Calculations with vdW-DF-cx in SIESTA 5.4.2 gave the density and mean nearest-neighbour distance of 10 crystals that contain platinum. The table shows the results. Unlike the other columns, the mean atomic mass is not computed. It is fixed by the formula. Some of these crystals exist only on paper. Calculations of this kind do not show which of them can be made.

| crystal | structure | mean atomic mass (u) | density (g/cm³) | mean nearest-neighbour distance (Å) |
|---|---|---|---|---|
| Pt3IrSi2Ge2 | Pm | 122.4 | 13.0 | 2.4636 |
| K2PtCl4 | P4/mmm | 59.3 | 3.6 | 2.5660 |
| Lu4Ag2AuPt | R-3m | 163.5 | 13.0 | 2.9665 |
| YPt3 | Cu3Au type | 168.5 | 16.5 | 2.8825 |
| LiMgPtSn | F-43m | 86.3 | 8.4 | 2.8088 |
| CoNi2PtSi4 | Pm | 60.5 | 7.9 | 2.3053 |
| Ga2Pt | antifluorite | 111.5 | 10.4 | 2.5896 |
| PtSi2 | fluorite | 83.8 | 8.5 | 2.5162 |
| TiPt4Te6Se4 | P3m1 | 127.3 | 8.9 | 2.6535 |
| AgPt | P4/mmm | 151.5 | 15.7 | 2.7598 |

The mean nearest-neighbour distance is largest for Lu4Ag2AuPt, at 2.9665 Å. It is smallest for CoNi2PtSi4, at 2.3053 Å. Crystals with a higher mean atomic mass mostly have a larger mean nearest-neighbour distance as well. Pt3IrSi2Ge2 and K2PtCl4 break the pattern. The mean atomic mass is 122.4 u for Pt3IrSi2Ge2 and 59.3 u for K2PtCl4. The mean nearest-neighbour distance is 2.4636 Å for Pt3IrSi2Ge2 and 2.5660 Å for K2PtCl4, so that of Pt3IrSi2Ge2 is smaller.